## Calculated Young's modulus, density, bulk modulus and minimum optical phonon frequency for crystals of space group C2/m that contain oxygen

The table below lists the Young's modulus, density, bulk modulus and minimum optical phonon frequency of 10 crystals of space group C2/m that contain oxygen, all calculated with SevenNet-0+D3(BJ) in SevenNet 0.13.0.

| crystal | Young's modulus (GPa) | density (g/cm³) | bulk modulus (GPa) | min. optical phonon at Γ (cm⁻¹) |
|---|---|---|---|---|
| HfTi2SiO8 | 277.39 | 5.809 | 217.0 | -118.3 |
| ScAlIn2O6 | 207.86 | 5.894 | 173.5 | 28.5 |
| LiLa4GaO8 | 150.49 | 6.753 | 111.1 | 29.8 |
| LuGaO3 | 141.77 | 7.525 | 134.0 | 41.4 |
| AlInSi2O7 | 154.49 | 4.314 | 155.3 | 54.1 |
| ScInCu2O4 | 83.41 | 5.454 | 131.5 | 56.8 |
| ScAl2Cu3O6 | 156.89 | 4.943 | 148.8 | 57.5 |
| Sr2CdTeO6 | 88.55 | 6.080 | 114.0 | 76.3 |
| ScGaO3 | 156.19 | 4.535 | 141.9 | 87.8 |
| AlInCu2O4 | 123.99 | 5.773 | 146.1 | 99.6 |

The highest bulk modulus belongs to HfTi2SiO8 (217.0 GPa), the lowest to LiLa4GaO8 (111.1 GPa). Young's modulus and bulk modulus tend to move together here. The crystals with a higher Young's modulus mostly show a higher bulk modulus. This does not hold for LiLa4GaO8 and ScInCu2O4, though: the Young's modulus of LiLa4GaO8 is higher (150.49 GPa compared with 83.41 GPa), yet its bulk modulus is lower than that of ScInCu2O4 (111.1 GPa compared with 131.5 GPa).

Heads-up on the table: negative phonon frequencies here mean imaginary ones. A structure that has them is not stable in this form. Calculations like these don't tell us whether all of these crystals can actually be made. Some of them exist only on paper.